Band gap and electron affinity across films that contain arsenic

Using VASP 6.6.1 with LDA, we obtained the band gap and electron affinity of 11 films that contain arsenic, listed in the table below. The crystal structures had been relaxed with r2SCAN before these calculations.

| crystal | crystal structure | film | band gap (eV) | electron affinity (eV) |
|---|---|---|---|---|
| In2CuAsSe2(100) | I-4m2 | 8.4 Å | 0.243 | 4.7 |
| In3AsPN(11-20) | P3m1 | 7.9 Å | 0.584 | 4.7 |
| ZnSnAsP(010) | Cc | 12.2 Å | 0.473 | 4.7 |
| In3AsP2(010) | Imm2 | 12.6 Å | 0.686 | 4.5 |
| Ga3As2P(100) | I-4m2 | 10.0 Å | 0.720 | 4.5 |
| In2AsP(11-20) | R3m | 8.5 Å | 0.949 | 4.3 |
| GaAlAs2(11-20) | P3m1 | 16.0 Å | 1.061 | 4.2 |
| MgBe2As2(11-20) | P-3m1 | 15.1 Å | 0.576 | 4.1 |
| Al4As3P(010) | Cm | 7.9 Å | 1.748 | 4.0 |
| AlInAs2(100) | Pmn2_1 | 4.2 Å | 1.631 | 4.0 |
| GaInAs2(11-20) | R3m | 4.2 Å | 1.507 | 3.9 |

Crystals with a larger electron affinity mostly have a smaller band gap. Compare Ga3As2P(100) and MgBe2As2(11-20): the electron affinity is 4.5 eV for Ga3As2P(100) and 4.1 eV for MgBe2As2(11-20), while the band gap is 0.720 eV and 0.576 eV. Against the tendency, the band gap of Ga3As2P(100) is larger. At the top of the band gap range stands Al4As3P(010) with 1.748 eV. At the bottom stands In2CuAsSe2(100) with 0.243 eV. The 3 crystals that contain aluminium have a mean band gap of 1.480 eV, the others one of 0.717 eV.